Calculated values of maximum zone-centre phonon frequency without LO shift and effective hole mass for crystals that contain germanium

Using the unnamed code, we computed the maximum zone-centre phonon frequency without LO shift and effective hole mass of 15 crystals that contain germanium at the r2SCAN+rVV10 level. The results are listed in the table.

| crystal | max. phonon at Γ, no LO shift (cm⁻¹) | hole mass (mₑ) |
|---|---|---|
| MgZrGe2O5 (P3m1) | 745.6 | 4.27 |
| MgZnGe2O6 (R3) | 715.7 | 2.20 |
| Ca2ZrGeO6 (Amm2) | 842.7 | 1.69 |
| Ba2ZrGeO6 (Amm2) | 734.3 | 1.52 |
| Sr2HfGeO6 (Fm-3m) | 860.8 | 1.18 |
| Sc2GeS4 (R3m) | 375.4 | 1.15 |
| GeS (Pnma) | 337.8 | 1.02 |
| SiGeS4 (P-4m2) | 625.4 | 0.98 |
| ZrTiGe2O6 (I4mm) | 864.5 | 0.65 |
| Sc2Ge2Te5 (P-3m1) | 246.2 | 0.62 |
| Sc2Ge2Se5 (P-3m1) | 285.7 | 0.46 |
| Sc4GeTe7 (P-3m1) | 253.7 | 0.44 |
| Ge2SeS (Pmn2_1) | 316.3 | 0.35 |
| AlGeTe3 (P-31m) | 293.3 | 0.32 |
| GeBi2Te4 (R-3m) | 153.6 | 0.15 |

The maximum zone-centre phonon frequency without LO shift ranges from 153.6 cm⁻¹ for GeBi2Te4 to 864.5 cm⁻¹ for ZrTiGe2O6. The effective hole mass and the maximum zone-centre phonon frequency without LO shift are positively correlated: where the effective hole mass is larger, the maximum zone-centre phonon frequency without LO shift is usually higher too.

This trend is not without exceptions. MgZnGe2O6 has a larger effective hole mass than ZrTiGe2O6 (2.20 mₑ against 0.65 mₑ), yet its maximum zone-centre phonon frequency without LO shift is lower (715.7 cm⁻¹ against 864.5 cm⁻¹). Separating the 6 crystals that contain oxygen from the rest gives mean values of the maximum zone-centre phonon frequency without LO shift of 793.9 cm⁻¹ and 320.8 cm⁻¹, respectively.